# Maximum gap near the Fermi level and maximum atomic spin moment for a set of point defects in crystals that contain scandium

The table below lists the maximum gap near the Fermi level and maximum atomic spin moment of 21 point defects in crystals that contain scandium, all calculated with HSE06 in VASP. The crystal structures used here had been relaxed beforehand with r2SCAN.

| crystal | crystal structure | defect | max. gap near the Fermi level (eV) | max. spin moment of an atom (μB) |
|---|---|---|---|---|
| ScBiSb2Se6 | – | Mn-doped, sheet, cell of 40 atoms | 0.8 | 4.18 |
| ScNbSi2O8 | I-4m2 | Fe-doped, cell of 36 atoms | 2.2 | 3.43 |
| ScAl2GaO6 | R3 | Al vacancy (site 1 of 2), cell of 39 atoms | 4.6 | 0.59 |
| ScAl2Ga3N6 | Cm | Ga vacancy (site 3 of 3), cell of 35 atoms | 1.5 | 0.58 |
| ScAl5N6 | R3 | Al vacancy (site 2 of 3), cell of 23 atoms | 2.4 | 0.56 |
| Sc3Ga2InN6 | Cm | Sc vacancy (site 2 of 3), cell of 23 atoms | 1.3 | 0.49 |
| Sc2S3 | Fddd | Sb-doped, cell of 40 atoms | 0.7 | 0.44 |
| ScAlN2 | Cm | Mg-doped, cell of 24 atoms | 3.1 | 0.41 |
| ScIn3S6 | R3 | As-doped, cell of 30 atoms | 1.0 | 0.34 |
| ScGaN2 | R-3m | Sc vacancy, cell of 27 atoms | 2.0 | 0.31 |
| Sc3Al4GaN8 | Cm | Al vacancy (site 1 of 4), cell of 31 atoms | 1.8 | 0.31 |
| Sc2Si2O7 | C2/m | 16.7% Pb | 3.7 | 0.31 |
| Sc2InN3 | C2/m | 8.33% C | 0.7 | 0.30 |
| ScBiO3 | R3c | Pb-doped, cell of 30 atoms | 1.6 | 0.26 |
| ScVO4 | I4_1/a | 25% Pb | 3.0 | 0.26 |
| ScAsO4 | I4_1/amd | H interstitial, cell of 37 atoms | 2.3 | 0.25 |
| Y3ScO6 | R3 | Ba-doped, cell of 30 atoms | 5.1 | 0.24 |
| ScAl2GaN4 | Pm | Zn-doped, cell of 32 atoms | 3.5 | 0.22 |
| Sc3AlN4 | R-3m | Hg-doped, cell of 32 atoms | 0.7 | 0.11 |
| ScN | zinc blende | N vacancy, cell of 31 atoms | 1.8 | 0.04 |
| MgSc2Se4 | spinel | Mg interstitial, cell of 29 atoms | 2.0 | 0.00 |

The maximum atomic spin moment ranges from 0.00 μB for the Mg interstitial in MgSc2Se4 to 4.18 μB for Mn-doped ScBiSb2Se6. Knowing the maximum atomic spin moment of a crystal in this table tells us little about its maximum gap near the Fermi level.